## Crystals of space group Pm: calculated longitudinal speed of sound and density

This table gives the longitudinal speed of sound and density of 11 crystals of space group Pm. Every value was computed with MACE-MPA-0 using MACE 0.3.16.

| crystal | longitudinal speed of sound (km/s) | density (g/cm³) |
|---|---|---|
| Mg3Cu5O8 | 5.767 | 4.5 |
| Ni4SiSn3 | 4.186 | 8.2 |
| LuYSc2O6 | 6.433 | 5.5 |
| HfTiV2O8 | 5.521 | 3.5 |
| ZrNi2PtSi4 | 5.183 | 7.3 |
| Al3InO6 | 6.497 | 4.3 |
| Al7BSb4As4 | 4.812 | 4.0 |
| Si10GeSn | 6.779 | 3.0 |
| WGeO5 | 5.497 | 6.7 |
| CdSnH2O4 | 5.315 | 5.8 |
| Fe3Pt5 | 4.368 | 16.3 |

Fe3Pt5 has the highest density in the table, at 16.3 g/cm³, and Si10GeSn the lowest, at 3.0 g/cm³. Across the table, longitudinal speed of sound mostly falls as density increases, so a higher density tends to mean a lower longitudinal speed of sound.

Consider LuYSc2O6 and Al7BSb4As4. Although the density of LuYSc2O6 is higher (5.5 g/cm³ against 4.0 g/cm³), its longitudinal speed of sound is higher: 6.433 km/s against 4.812 km/s. Also against the trend: Al3InO6 has a higher density than HfTiV2O8 (4.3 g/cm³ vs. 3.5 g/cm³) but a higher longitudinal speed of sound (6.497 km/s vs. 5.521 km/s).